This table gives calculated values of the distance to the site's neighbours, change in volume per atom and density of states near the Fermi level for 13 sodium-doped crystals. The calculations were carried out with PBEsol in VASP 6.6.1.

```
crystal,crystal structure,defect,mean distance to neighbours (Å),change in volume (%),DOS within 0.4 eV of the Fermi level (states/eV per atom)
HfMoN2,P-6m2,"Na-doped, cell of 36 atoms",2.3074,-0.4,0.51
HfTi2N3,P-3m1,"Na-doped, cell of 24 atoms",2.2554,-0.6,0.34
Zr3HfC3N,R3m,"Na-doped, cell of 32 atoms",2.3973,0.5,0.17
ZnCu,R-3m,"Na-doped, +1.5% biaxial strain in the (111) plane, cell of 32 atoms",2.6520,0.9,0.25
Hf2TaNbN4,P-6m2,"Na-doped, cell of 32 atoms",2.2929,-0.2,0.29
HfTiN,Cmmm,"Na-doped, cell of 24 atoms",2.2970,0.5,0.52
ZrTiMoSi6,P2,"Na-doped, cell of 36 atoms",2.7294,0.0,0.34
Zr2V3Fe,R-3m,"Na-doped, cell of 24 atoms",3.0273,0.0,1.11
CaCu5,P6/mmm,"Na-doped, cell of 36 atoms",3.0863,-0.6,0.37
Zr3NbC4,R-3m,"Na-doped, cell of 32 atoms",2.4206,0.5,0.27
SrLi2,cubic Laves,"Na-doped, cell of 48 atoms",3.7695,-1.2,0.78
Sr2TiNbO6,I4/m,"Na-doped, cell of 30 atoms",2.8084,-1.0,0.18
HfTi3C3N,R3m,"Na-doped, cell of 32 atoms",2.3018,-0.3,0.19
```

The density of states near the Fermi level does not follow the distance to the site's neighbours in any evident way here.